### Calculated change in volume per atom, substitution energy and distance to the site's neighbours of niobium-doped crystals

For 8 niobium-doped crystals, we calculated change in volume per atom, substitution energy and distance to the site's neighbours with PET-OMAD-S in UPET 0.3.1. The results are in the table.

| crystal | crystal structure | defect | change in volume (%) | substitution energy (eV) | mean distance to neighbours (Å) |
|---|---|---|---|---|---|
| V3Pt | Pm-3n | Nb-doped, cell of 32 atoms | 1.163 | 0.31 | 2.8053 |
| WTeO6 | R-3 | Nb-doped, +1% biaxial strain in the (0001) plane, cell of 32 atoms | 0.740 | -0.28 | 1.9595 |
| Pd | fcc | Nb-doped, cell of 27 atoms | 0.359 | -2.87 | 2.7179 |
| Ti3Al2W3C4 | P-3m1 | Nb-doped, cell of 48 atoms | 0.332 | 0.79 | 2.1273 |
| TaWSi4 | Cmmm | Nb-doped, cell of 36 atoms | 0.009 | -0.27 | 2.6433 |
| Ta | bcc | Nb-doped, cell of 32 atoms | -0.018 | 0.00 | 2.8280 |
| Sc7P3 | P6_3mc | Nb-doped, cell of 40 atoms | -0.791 | -0.05 | 2.5884 |
| Sc2C | CdI2 type | Nb-doped, cell of 27 atoms | -1.982 | -0.03 | 2.0923 |

Nb-doped Ta has the largest distance to the site's neighbours, at 2.8280 Å. Nb-doped WTeO6 has the smallest distance to the site's neighbours, at 1.9595 Å. In this set, the distance to the site's neighbours does not follow the substitution energy in any clear way. The mean distance to the site's neighbours is 2.2434 Å for the 3 crystals that contain tungsten and 2.6064 Å for the rest.

All defects are neutral, and their energies refer to exchange of atoms with the pure elements.